# Formation energy and lattice parameter a computed for crystals of the CdI2 type

The table below lists the formation energy and lattice parameter a of 13 crystals of the CdI2 type, all calculated with SevenNet-l3i5 in SevenNet 0.13.0.

| crystal | formation energy (eV/atom) | a (Å) |
|---|---|---|
| Pt2Ru | 0.02 | 2.7800 |
| NiTe2 | -0.24 | 3.8898 |
| NiSi2 | -0.14 | 2.9069 |
| Ni2Pd | 0.06 | 2.6540 |
| MgAl2 | 0.03 | 3.0121 |
| Ir2Ru | -0.01 | 2.7259 |
| MnFe2 | 0.02 | 4.0151 |
| Co2Ru | 0.12 | 2.5966 |
| Al2Cu | -0.08 | 2.8167 |
| Co2Pd | 0.04 | 2.6395 |
| CuPt2 | -0.15 | 2.7609 |
| Ti2O | -1.84 | 2.9804 |
| AgW2 | 0.74 | 4.5493 |

At one end of the range sits AgW2, whose lattice parameter a is 4.5493 Å, and at the other end sits Co2Ru, with 2.5966 Å. Across this set, knowing the lattice parameter a of a crystal says little about its formation energy.